### Computed band gaps in crystals that contain zinc

For this exercise I calculated the band gaps of 9 crystals that contain zinc with r2SCAN, running the unnamed code, and collected the results in the table below. I took crystal structures that had already been relaxed with LDA. The mean atomic mass in the table is not a result of the calculations. It follows from the formula alone.

| crystal | mean atomic mass (u) | band gap (eV) |
|---|---|---|
| ZnBe5O6 (Cm) | 17.2 | 5.294 |
| CaZnO2 (P3m1) | 34.4 | 2.148 |
| Zn7CuC2 (P4/mmm) | 54.5 | 0.000 |
| ZnFeTe2 (R3m) | 94.1 | 0.000 |
| Mg2ZnCdO4 (P3m1) | 36.3 | 1.495 |
| Mn6ZnGeC2 (P4/mmm) | 49.2 | 0.000 |
| Zn3CuO4 (C2/m) | 40.5 | 0.754 |
| ZnCdTe2 (R3m) | 108.2 | 1.447 |
| ZnPt2Se3 (P-3m1) | 115.4 | 0.000 |

If I take only the 4 crystals that contain oxygen, the mean band gap is 2.423 eV. Without them it is 0.289 eV. On the whole, band gap falls as mean atomic mass rises in this table, though not in every case. Not every pair fits. The band gap of ZnCdTe2 is larger than that of Mn6ZnGeC2 (1.447 eV against 0.000 eV), although the mean atomic mass of ZnCdTe2 is higher (108.2 u against 49.2 u).